The table below gives the density of states near the Fermi level, Fermi velocity and lattice parameter a for 16 crystals of the Cu3Au type that contain platinum. All numbers come from PBEsol calculations run in VASP 6.6.1.

```
crystal  DOS within 0.2 eV of the Fermi level (states/eV per atom)  mean Fermi velocity (×10⁵ m/s)  a (Å)
Al3Pt                                                         0.44                             6.8  3.901
LaPt3                                                         0.61                             4.4  4.166
AlPt3                                                         0.66                             3.9  3.873
GdPt3                                                         0.67                             4.2  4.080
ScPt3                                                         0.67                             3.9  3.953
PtW3                                                          0.74                             6.3  3.950
InPt3                                                         0.74                             3.9  3.993
HgPt3                                                         0.99                             3.9  4.007
AuPt3                                                         1.05                             4.1  3.955
Mn3Pt                                                         1.21                             3.5  3.592
TaPt3                                                         1.26                             2.6  3.951
NbPt3                                                         1.34                             2.5  3.949
CoPt3                                                         1.37                             3.4  3.828
Pt3Ru                                                         1.48                             3.4  3.878
NdPt3                                                         2.07                             1.2  4.104
PrPt3                                                         2.17                             1.1  4.102
```

There is no obvious pattern linking the lattice parameter a to the Fermi velocity in these data.